Exercise: ionisation energy, electron affinity and minimum direct gap for a set of films with (11-20) faces

We calculated the ionisation energy, electron affinity and minimum direct gap for 13 films with (11-20) faces with HSE03 in VASP. The results are given in the table. All crystal structures had been relaxed beforehand with PBEsol.

| crystal | crystal structure | film | ionisation energy (eV) | electron affinity (eV) | minimum direct gap (eV) |
|---|---|---|---|---|---|
| Mg2BrCl3(11-20) | P-6m2 | 10.8 Å | 7.3 | 3.330 | 4.02 |
| CdO(11-20) | wurtzite | 5.5 Å | 6.5 | 4.635 | 1.87 |
| Zn3BeSeS3(11-20) | P3m1 | 7.5 Å | 6.5 | 2.847 | 3.62 |
| Zn2TeS(11-20) | P3m1 | 4.0 Å | 6.3 | 2.644 | 3.69 |
| Al3As2P(11-20) | P3m1 | 9.9 Å | 5.8 | 4.529 | 1.49 |
| AlGaInP3(11-20) | P3m1 | 7.9 Å | 5.8 | 3.972 | 2.10 |
| Al2AsP(11-20) | R3m | 5.9 Å | 5.8 | 5.041 | 0.75 |
| Al3B5Sb2N10(11-20) | – | 7 Å, Sb at the surface | 5.6 | 2.601 | 2.98 |
| Si3Ge2Sn(11-20) | P3m1 | 4.0 Å, H-capped | 5.3 | 2.737 | 2.58 |
| CdPbSeS(11-20) | R3m | 8.2 Å | 5.2 | 3.415 | 2.15 |
| In3SbAs2(11-20) | P3m1 | 8.8 Å | 5.1 | 3.836 | 1.23 |
| Pb4SeS3(11-20) | R-3m | 10.5 Å | 4.5 | 4.207 | 0.33 |
| BaAlSiH(11-20) | P3m1 | 10.8 Å | 3.9 | 3.095 | 1.06 |

The largest minimum direct gap in the table belonged to Mg2BrCl3(11-20), at 4.02 eV, while Pb4SeS3(11-20) had the smallest minimum direct gap, at 0.33 eV. When the crystals were compared by electron affinity and by minimum direct gap, a larger electron affinity was mostly matched by a smaller minimum direct gap.

This did not hold for AlGaInP3(11-20) and BaAlSiH(11-20). Although the electron affinity was larger for AlGaInP3(11-20) (3.972 eV) than for BaAlSiH(11-20) (3.095 eV), the minimum direct gap of AlGaInP3(11-20) (2.10 eV) was larger than that of BaAlSiH(11-20) (1.06 eV). The comparison of Mg2BrCl3(11-20) and Al3B5Sb2N10(11-20) gave a further exception. For Mg2BrCl3(11-20) the electron affinity came out larger, at 3.330 eV against 2.601 eV, and the minimum direct gap came out larger, at 4.02 eV against 2.98 eV. The 3 crystals that contain arsenic had a mean minimum direct gap of 1.16 eV, against 2.44 eV for the rest.